I used SIESTA with vdW-DF-C09 to calculate the energy above the bulk and minimum direct gap of 10 single layers that contain oxygen, and the table lists the results.

| crystal | energy above the bulk (J/m²) | minimum direct gap (eV) |
|---|---|---|
| PtO2 | 0.638 | 2.151 |
| MoO3 | 0.472 | 2.321 |
| PbO | 0.442 | 2.634 |
| MoSnO5 | 0.708 | 2.697 |
| MgSn3O4 | 0.542 | 2.764 |
| MgPb3O4 | 0.405 | 2.869 |
| ZnMoO4 | 0.559 | 3.049 |
| SnO | 0.621 | 3.196 |
| YIO | 0.337 | 3.955 |
| Na2SnH6O6 | 0.669 | 3.986 |

Among these crystals, the energy above the bulk reaches its maximum of 0.708 J/m² for MoSnO5 and its minimum of 0.337 J/m² for YIO. I find no clear connection between the minimum direct gap and the energy above the bulk of these crystals. Although the minimum direct gap is almost equal for YIO (3.955 eV) and Na2SnH6O6 (3.986 eV), the energy above the bulk is 0.337 J/m² for YIO and 0.669 J/m² for Na2SnH6O6. The 4 crystals that contain tin have a mean energy above the bulk of 0.635 J/m², and the others one of 0.476 J/m².